Calculated maximum zone-centre phonon frequency without LO shift, mean nearest-neighbour distance and formation energy for crystals of space group Pmm2

Listed are 12 crystals of space group Pmm2 with their maximum zone-centre phonon frequency without LO shift, mean nearest-neighbour distance and formation energy, as calculated with PET-OMat-S in UPET.

| crystal | max. phonon at Γ, no LO shift (cm⁻¹) | mean nearest-neighbour distance (Å) | formation energy (eV/atom) |
|---|---|---|---|
| InCu6Sn | 227 | 2.5738 | 0.2520 |
| ScTi2V | 231 | 2.7513 | 0.1688 |
| Ti3TaSi4 | 403 | 2.6588 | -0.4430 |
| AgIrWMo | 232 | 2.7786 | 0.1980 |
| MnFe2Co8Pt | 275 | 2.4971 | -0.0132 |
| Y2ScBN4 | 991 | 1.9426 | -0.9179 |
| V3Cr3Ga2 | 289 | 2.4040 | -0.1128 |
| Ga5BSb5As | 467 | 2.5713 | 0.0198 |
| NiCu2Ag3Sn2 | 183 | 2.7325 | 0.0419 |
| MnFeNiPd | 249 | 2.5706 | -0.0460 |
| AlBSbN | 888 | 1.9103 | 0.0129 |
| Al12CuIr3 | 433 | 2.5148 | -0.4821 |

A higher maximum zone-centre phonon frequency without LO shift generally goes with a lower formation energy in this set. Ga5BSb5As departs from this. Its maximum zone-centre phonon frequency without LO shift is higher than that of V3Cr3Ga2 (467 cm⁻¹ against 289 cm⁻¹), yet its formation energy is higher (0.0198 eV/atom against -0.1128 eV/atom). The formation energy ranges from -0.9179 eV/atom for Y2ScBN4 to 0.2520 eV/atom for InCu6Sn.